## The density of states near the Fermi level, surface energy and work function of films that contain niobium

For this comparison I took 9 films that contain niobium and calculated their density of states near the Fermi level, surface energy and work function with LDA, using Quantum ESPRESSO.

| crystal | crystal structure | film | DOS within 0.2 eV of the Fermi level (states/eV per atom) | surface energy (J/m²) | work function (eV) |
|---|---|---|---|---|---|
| Ba2TiNbS6(10-10) | P-3m1 | 11.5 Å | 0.108 | 0.4 | 4.0 |
| Ta2NbC3(10-10) | P-3m1 | 8.1 Å | 0.378 | 3.9 | 4.5 |
| NbSiC2(10-10) | P6_3mc | 13.7 Å | 0.400 | 1.7 | 4.0 |
| TiNb2Al9(100) | C2/m | 20.4 Å | 0.436 | 1.9 | 4.5 |
| NbN(11-20) | WC type | 10.2 Å | 0.468 | 3.4 | 4.3 |
| TaNbC2(11-20) | P-6m2 | 7.3 Å | 0.522 | 2.7 | 4.4 |
| NbW2CN2(11-20) | P-6m2 | 4.3 Å | 0.732 | 3.6 | 4.5 |
| NbW(010) | Cmmm | 9.0 Å | 0.866 | 3.0 | 4.9 |
| TiNbGa2(110) | Pmmm | 6.8 Å | 0.917 | 1.9 | 4.7 |

The highest density of states near the Fermi level in the table belongs to TiNbGa2(110), at 0.917 states/eV per atom, and the lowest to Ba2TiNbS6(10-10), at 0.108 states/eV per atom. Crystals with a larger work function mostly turn out to have a higher density of states near the Fermi level as well. The rule does not hold for Ta2NbC3(10-10) compared with NbN(11-20). Its work function is larger (4.5 eV versus 4.3 eV), but its density of states near the Fermi level is lower (0.378 states/eV per atom versus 0.468 states/eV per atom). I found another exception in TiNb2Al9(100) and TaNbC2(11-20). Although TiNb2Al9(100) has the larger work function of the two, 4.5 eV versus 4.4 eV, its density of states near the Fermi level is lower: 0.436 states/eV per atom against 0.522 states/eV per atom for TaNbC2(11-20).